## Point defects in crystals that contain chromium: maximum atomic spin moment and gap between filled and empty levels

This page collects calculated maximum atomic spin moment and gap between filled and empty levels for 9 point defects in crystals that contain chromium. The calculations used LDA as implemented in CP2K. Structures come from an earlier relaxation with PBEsol.

| crystal | crystal structure | defect | max. spin moment of an atom (μB) | gap between filled and empty levels (eV) |
|---|---|---|---|---|
| LaCrO3 | R-3c | Ga-doped, cell of 40 atoms | 2.7 | 1.28 |
| CrH12IN4Cl2 | C2/m | N-on-Cl antisite, cell of 40 atoms | 3.1 | 1.64 |
| CrClO | – | Cl vacancy, sheet, cell of 23 atoms | 3.5 | 0.49 |
| CrAgS2 | R3m | Ag vacancy, cell of 27 atoms | 3.0 | 0.00 |
| NaCrSe2 | R-3m | Cr vacancy, cell of 27 atoms | 3.1 | 0.00 |
| CrCuS2 | R3m | Cr-on-Cu antisite, cell of 28 atoms | 3.4 | 0.06 |
| Rb3Cr2Cl9 | P6_3/mmc | Cl vacancy (5-fold site), cell of 27 atoms | 3.9 | 0.32 |
| Cr2CdSe4 | spinel | Cr vacancy, cell of 27 atoms | 3.3 | 0.00 |
| MgCr2O4 | I4_1/amd | Cr-on-Mg antisite, cell of 28 atoms | 3.6 | 0.00 |

In this set, the gap between filled and empty levels does not follow the maximum atomic spin moment in any clear way.